**Crystals that contain magnesium: band gap and volume per atom**

Given below are band gap and volume per atom of 10 crystals that contain magnesium, as calculated with LDA using SIESTA 5.4.2.

| crystal | band gap (eV) | volume per atom (Å³) |
|---|---|---|
| Mg5SeS4 (I-4m2) | 2.9 | 23.076 |
| MgC2 (rutile) | 2.1 | 12.346 |
| Mg2PbTe2Se (Imm2) | 1.3 | 34.503 |
| MgSn2O3 (P4/nmm) | 1.0 | 16.739 |
| MgPb3Se2S2 (Cm) | 0.5 | 24.763 |
| MgAuP (P-62m) | 0.0 | 16.801 |
| LiMgAuSn (F-43m) | 0.0 | 17.413 |
| MgCrPBr (Pmm2) | 0.0 | 23.586 |
| MgSi2 (rutile) | 0.0 | 23.304 |
| Mg2GaPt (F-43m) | 0.0 | 15.664 |

The mean band gap is 1.6 eV for the 3 crystals that contain selenium and 0.4 eV for all others. In this table, the volume per atom does not follow the band gap in any clear way.